This table holds the density and volume per atom of 10 crystals that contain iron, calculated with PET-OMat-S in UPET 0.3.1. The mean atomic mass in the table is not a calculated result. It follows from the formula.

```
crystal	structure	mean atomic mass (u)	density (g/cm³)	volume per atom (Å³)
FePt9	P-6m2	181.16	19.548	15.389
FePt3	P4/mmm	160.27	17.855	14.906
LuFeTe3	cubic perovskite	122.72	7.471	27.276
MnFeNi3Pt3	P-4m2	109.01	13.718	13.196
MnFeCo3Pd3	R-3m	75.86	9.558	13.178
LaFeO3	Pnma	48.55	6.409	12.579
V2FeAuO7	C2	42.43	5.198	13.554
MnFe7B4	Cmm2	40.76	7.475	9.054
CaFeSi2O6	C2/c	24.81	3.499	11.773
LiFePO4	R-3	22.54	3.142	11.911
```

Of all entries, LuFeTe3 comes out with the largest volume per atom (27.276 Å³). The smallest volume per atom is that of MnFe7B4, at 9.054 Å³. On the whole, the mean atomic mass is higher where the volume per atom is larger. I note V2FeAuO7 against MnFeCo3Pd3 as an exception: the volume per atom is 13.554 Å³ vs. 13.178 Å³, so the volume per atom of V2FeAuO7 is larger, while its mean atomic mass, 42.43 u, is lower than the 75.86 u I get for MnFeCo3Pd3.